## Calculated maximum atomic spin moment and gap between filled and empty levels for point defects in crystals that contain oxygen

The table lists the maximum atomic spin moment and gap between filled and empty levels of 18 point defects in crystals that contain oxygen, calculated with HSE06 in VASP. All structures used here had been relaxed beforehand with r2SCAN.

| crystal | crystal structure | defect | max. spin moment of an atom (μB) | gap between filled and empty levels (eV) |
|---|---|---|---|---|
| BaZrO3 | I4/mcm | Y-doped, cell of 40 atoms | 0.050 | 0.00 |
| Ba2LaTaO6 | R-3 | Zr-doped, cell of 40 atoms | 0.149 | 0.00 |
| BeO | P4_2/mnm | H-doped, cell of 64 atoms | 0.153 | 2.53 |
| YAlO3 | Pnma | Cd-doped, cell of 40 atoms | 0.193 | 0.77 |
| ZrSiO4 | I4_1/a | B-doped, cell of 60 atoms | 0.208 | 0.65 |
| SiGeN2O | Cc | 25% Ga | 0.216 | 0.00 |
| BSbO4 | I-4 | Li interstitial, cell of 25 atoms | 0.250 | 1.25 |
| Ta2O5 | Pmmn | 12.5% Zr | 0.366 | 0.31 |
| Sr2In2O5 | Ima2 | P-doped, cell of 36 atoms | 0.374 | 1.32 |
| Mg2Zn2CdO5 | Cm | Mg vacancy (site 2 of 2), cell of 29 atoms | 0.488 | 0.14 |
| In2Ge2O7 | Fd-3m | B-doped, cell of 44 atoms | 0.526 | 0.89 |
| MgWO4 | P2/c | Ag-doped, cell of 24 atoms | 0.554 | 1.23 |
| Sc3Al3WO12 | R3 | Al vacancy, cell of 37 atoms | 0.695 | 2.99 |
| MgRh2O4 | spinel | Ru-doped, cell of 28 atoms | 0.887 | 2.11 |
| LaAlO3 | R-3c | Ni-doped, cell of 70 atoms | 0.910 | 1.74 |
| GeNi2O4 | spinel | Pb-doped, cell of 28 atoms | 1.710 | 1.96 |
| BaCu2O2 | I4_1/amd | Co-doped, cell of 30 atoms | 1.997 | 1.80 |
| Mg4NiO5 | C2/m | Fe-doped, cell of 50 atoms | 3.642 | 3.31 |

A larger maximum atomic spin moment generally went together with a larger gap between filled and empty levels. B-doped In2Ge2O7 was an exception when compared with H-doped BeO. Its maximum atomic spin moment was larger, 0.526 μB against 0.153 μB, and yet its gap between filled and empty levels was smaller, 0.89 eV against 2.53 eV.